Point defects in crystals that contain titanium: outward shift of the neighbours and density of states near the Fermi level

We calculated the outward shift of the neighbours and density of states near the Fermi level of 15 point defects in crystals that contain titanium with r2SCAN, using VASP 6.6.1. The results are listed below.

| crystal | crystal structure | defect | mean outward shift of neighbours (Å) | DOS within 0.4 eV of the Fermi level (states/eV per atom) |
|---|---|---|---|---|
| HfTiC2 | R-3m | Ti-on-Hf antisite, cell of 28 atoms | −0.04 | 0.14 |
| TiSi2 | Cmcm | Ti vacancy, cell of 29 atoms | −0.09 | 0.26 |
| HfTi2TaSi8 | Pm | Si vacancy (site 2 of 8), cell of 23 atoms | −0.05 | 0.27 |
| TiTa2NbC4 | R3m | Ti vacancy, cell of 31 atoms | 0.07 | 0.28 |
| Ti2TaNbC4 | R3m | Nb-on-Ti antisite (site 2 of 2), cell of 32 atoms | 0.02 | 0.29 |
| Ba2TiNbO6 | P4/mmm | O vacancy (next to 2 Ti), cell of 29 atoms | 0.13 | 0.32 |
| TiTaNbAl9 | Fmm2 | Al vacancy (next to 8 Al, 2 Ta and 2 Ti), cell of 35 atoms | −0.04 | 0.36 |
| Ti5CN4 | C2/m | N vacancy (site 1 of 2), cell of 29 atoms | 0.09 | 0.36 |
| TiTaCN | R3m | C vacancy, cell of 27 atoms | 0.10 | 0.37 |
| Ti2PdIrSi4 | Pm | Pd vacancy, cell of 31 atoms | −0.17 | 0.44 |
| TiAl4Cu | Cmmm | Ti-on-Al antisite (site 5 of 5), cell of 24 atoms | −0.04 | 0.46 |
| Ti2NbAl9 | C2/m | Al vacancy (site 2 of 4), cell of 23 atoms | −0.03 | 0.49 |
| ZrTiN | Pmn2_1 | Ti-on-Zr antisite, cell of 24 atoms | −0.08 | 0.49 |
| TiTa3Nb2C3 | Cm | Ta vacancy (site 3 of 3), cell of 26 atoms | 0.09 | 0.50 |
| Ti3NbAl2C2 | P3m1 | Ti vacancy (site 2 of 3), cell of 31 atoms | 0.09 | 0.54 |

Sorting the rows by density of states near the Fermi level leaves the outward shift of the neighbours without any recognisable pattern. The mean outward shift of the neighbours is −0.10 Å among the 3 crystals that contain silicon and 0.03 Å among the rest.